Here we list minimum direct gaps for 16 crystals of space group R-3m. The calculations used PBEsol and were run in FLEUR. The crystal structures were relaxed with r2SCAN before these calculations. Note on mean atomic mass: it is derived from the formula alone.

| crystal | minimum direct gap (eV) | mean atomic mass (u) |
|---|---|---|
| BP | 2.353 | 20.9 |
| ScAlN2 | 2.463 | 25.0 |
| Sc3AlN4 | 1.426 | 27.2 |
| ScGaN2 | 2.756 | 35.7 |
| Sc4InN5 | 1.333 | 36.5 |
| Sc2AlIn2N5 | 1.861 | 41.7 |
| Sc2GaIn2N5 | 1.698 | 45.9 |
| Y3GaN4 | 1.300 | 49.1 |
| GaP | 1.109 | 50.3 |
| MgHfN2 | 2.240 | 57.7 |
| Ca2AuBrO2 | 2.820 | 64.8 |
| Sn2SeS3 | 0.710 | 68.8 |
| Sr2SeS | 2.708 | 71.6 |
| Ba2NCl | 0.992 | 81.0 |
| SrCaTe2 | 2.470 | 95.7 |
| SrPbTe2 | 1.485 | 137.5 |

In this table, the minimum direct gap says little about the mean atomic mass. A similar minimum direct gap does not mean a similar mean atomic mass. ScAlN2 and SrCaTe2 have 2.463 eV and 2.470 eV, but 25.0 u and 95.7 u. Among these crystals, the minimum direct gap of Ca2AuBrO2 is largest, at 2.820 eV. The minimum direct gap of Sn2SeS3 is smallest, at 0.710 eV.